Calculated data: effective electron mass and volume per atom of 10 crystals that contain tellurium. Method: r2SCAN+D3(BJ). Program: GPAW. Mean atomic mass does not depend on the calculations. The formula fixes it.

```
crystal             mean atomic mass (u)  electron mass (mₑ)  volume per atom (Å³)
In2Te5 (Cmc2_1)                      124               0.273                  34.8
In2TeSe (R3m)                        109               0.104                  32.3
GaIn3Te2Se2 (P3m1)                   103               0.109                  31.2
MoTe4Br (P-1)                        114               0.436                  30.2
Ga2TeSe (Cm)                          87               0.220                  27.4
Ga2TeSe (P3m1)                        87               0.142                  27.4
Ga2TeS2 (I4_1md)                      66               0.402                  25.4
WMoTe2Se2 (P-6m2)                    115               0.653                  22.8
WTeSe (P6_3mc)                       130               0.473                  22.7
MoTeSe (P6_3mc)                      101               0.554                  22.7
```

Mean volume per atom: 32.8 Å³ for the 3 crystals that contain indium, 25.5 Å³ for the rest. There is a tendency here. Crystals with a larger volume per atom usually have a smaller effective electron mass. In2Te5 goes against this: its volume per atom is larger than that of GaIn3Te2Se2 (34.8 Å³ against 31.2 Å³), yet its effective electron mass is larger (0.273 mₑ against 0.109 mₑ).